Calculations with PBE in VASP gave the outward shift of the neighbours and maximum atomic spin moment of 11 indium vacancies, which are listed in the table.

| crystal | crystal structure | defect | mean outward shift of neighbours (Å) | max. spin moment of an atom (μB) |
|---|---|---|---|---|
| Ga2In3As4P | R3m | In vacancy (next to 3 As and 1 P), cell of 29 atoms | −0.349 | 0.10 |
| GaIn4As5 | R3m | In vacancy (site 3 of 4), cell of 29 atoms | −0.306 | 0.12 |
| Ga3InN4 | Amm2 | In vacancy, −0.5% biaxial strain in the (010) plane, cell of 31 atoms | 0.051 | 0.47 |
| AlGa2InO6 | R3 | In vacancy, cell of 39 atoms | 0.103 | 0.42 |
| In4PN3 | P-43m | In vacancy, cell of 31 atoms | 0.145 | 0.50 |
| AlIn2N3 | P3m1 | In vacancy (site 2 of 4), cell of 35 atoms | 0.154 | 0.50 |
| Ga3In5N8 | P-4 | In vacancy (site 4 of 4), cell of 31 atoms | 0.169 | 0.45 |
| GdInN2 | R-3m | In vacancy, cell of 27 atoms | 0.188 | 6.74 |
| GaIn3N4 | P3m1 | In vacancy (site 2 of 3), cell of 31 atoms | 0.201 | 0.46 |
| Sc3AlIn2N6 | P3m1 | In vacancy (site 2 of 2), cell of 35 atoms | 0.212 | 0.55 |
| In4AsP2N | R3m | In vacancy (next to 1 N), cell of 31 atoms | 0.232 | 0.57 |

The largest maximum atomic spin moment in the table belonged to the In vacancy in GdInN2 (6.74 μB), the smallest to the In vacancy in Ga2In3As4P (0.10 μB). A larger maximum atomic spin moment tended to go with a larger outward shift of the neighbours. The In vacancy in In4PN3 and the In vacancy in GaIn3N4 went against this tendency. The In vacancy in In4PN3 had the larger maximum atomic spin moment (0.50 μB against 0.46 μB), yet its outward shift of the neighbours (0.145 Å) was smaller than that of the In vacancy in GaIn3N4 (0.201 Å).